Table of band gaps for crystals that contain germanium

We calculated the band gaps of 17 crystals that contain germanium with PBE+D3. The runs were done in CP2K 2026.2. The table shows the results. All structures had been relaxed with r2SCAN first. That is a different method from the one used here. The column for mean atomic mass follows directly from each formula.

```
crystal,mean atomic mass (u),band gap (eV)
CdSiGeSnO7 (P1),40,2.419
SiGeO4 (P2_1),27,4.202
Zn2Ge2AsP3 (C2),55,1.039
SiGeO4 (P2_1/c),27,2.977
Si2GeSn (R3m),62,0.000
In2Ge2O7 (Fd-3m),44,1.321
Ge3N4 (P6_3/m),39,2.254
Ge3N4 (I-43d),39,1.932
MgGeO3 (R32),29,3.006
Si6GeC5 (P31m),25,1.624
Zn4SiGeSn2N8 (P1),44,1.427
Zn2GeSnN4 (Pc),47,1.079
CdGe2SnO7 (C2),44,1.985
NaLiAu2Ge2 (Imm2),95,0.000
Ge3N4 (P31c),39,2.360
Ge3N4 (Fd-3m),39,2.195
Zn3Ag3Ge2 (Pmm2),83,0.000
```

The 6 crystals that contain oxygen have a mean band gap of 2.652 eV. The others have a mean of 1.265 eV. The mean atomic mass and the band gap tend to move in opposite directions. A higher mean atomic mass mostly goes with a smaller band gap. CdSiGeSnO7 is an exception. Its mean atomic mass is higher than that of Si6GeC5 (40 u against 25 u). But its band gap is larger: 2.419 eV against 1.624 eV.

PBE+D3 usually gives band gaps smaller than those measured.